**Product of resistivity and mean free path, mean nearest-neighbour distance and Drude plasma energy for crystals of space group I4/mmm**

Calculations with PBEsol in the unnamed plane-wave code provided the product of resistivity and mean free path, mean nearest-neighbour distance and Drude plasma energy for the 12 crystals of space group I4/mmm in the following table.

| crystal | resistivity × mean free path (×10⁻¹⁶ Ω m²) | mean nearest-neighbour distance (Å) | Drude plasma energy (eV) |
|---|---|---|---|
| NbNi2Si2 | 14.01 | 2.3375 | 3.62 |
| TaNi2Si2 | 13.21 | 2.3340 | 4.01 |
| Ti2Mo | 6.20 | 2.6716 | 5.11 |
| ZrNi2Si2 | 9.53 | 2.3729 | 5.25 |
| Hf2Mo | 6.97 | 2.8174 | 5.34 |
| HfNi2Si2 | 9.67 | 2.3654 | 5.38 |
| Au2Pd | 10.74 | 2.7749 | 6.74 |
| AlCuPd2 | 10.53 | 2.6112 | 6.94 |
| Au2Sn | 11.76 | 2.8065 | 7.29 |
| Nb2Mo | 5.89 | 2.7584 | 7.80 |
| InAu2 | 9.13 | 2.8172 | 8.20 |
| AgAu2 | 9.05 | 2.8123 | 8.38 |

Of all entries, Hf2Mo has the largest mean nearest-neighbour distance (2.8174 Å) and TaNi2Si2 the smallest (2.3340 Å). Where the mean nearest-neighbour distance is larger, the Drude plasma energy is in most cases higher too. One case against the tendency: Hf2Mo, with a larger mean nearest-neighbour distance than Nb2Mo (2.8174 Å against 2.7584 Å), has a Drude plasma energy of 5.34 eV, which is lower than the 7.80 eV of Nb2Mo. A close match in mean nearest-neighbour distance does not mean a close match in Drude plasma energy: Hf2Mo and Au2Sn have 2.8174 Å and 2.8065 Å, but 5.34 eV and 7.29 eV.